The band gaps of 9 crystals of space group P3m1 were calculated with HSE12, using VASP, and are given in the table. All structures had been relaxed with r2SCAN before these calculations. Mean atomic mass is not a calculated result. It follows from the formula. Some of these crystals exist only on paper, and calculations of this kind do not show which ones can be made.

| crystal | mean atomic mass (u) | band gap (eV) |
|---|---|---|
| ZrSi4C5 | 26.4 | 1.9 |
| B3Sb2As | 58.5 | 1.5 |
| Ga4In2Sb3As3 | 91.5 | 0.4 |
| B3AsP2 | 28.2 | 2.0 |
| Al2Ga4Sb3As3 | 76.9 | 0.8 |
| Si3GeC4 | 25.6 | 3.0 |
| SrGaSiH | 46.6 | 1.1 |
| Si4SnC5 | 29.1 | 1.8 |
| Si4GeC5 | 24.5 | 2.8 |

On the whole, mean atomic mass runs against band gap: the larger the band gap, the lower the mean atomic mass, with exceptions. B3Sb2As and SrGaSiH go against this: B3Sb2As has the larger band gap (1.5 eV against 1.1 eV) but the higher mean atomic mass (58.5 u against 46.6 u).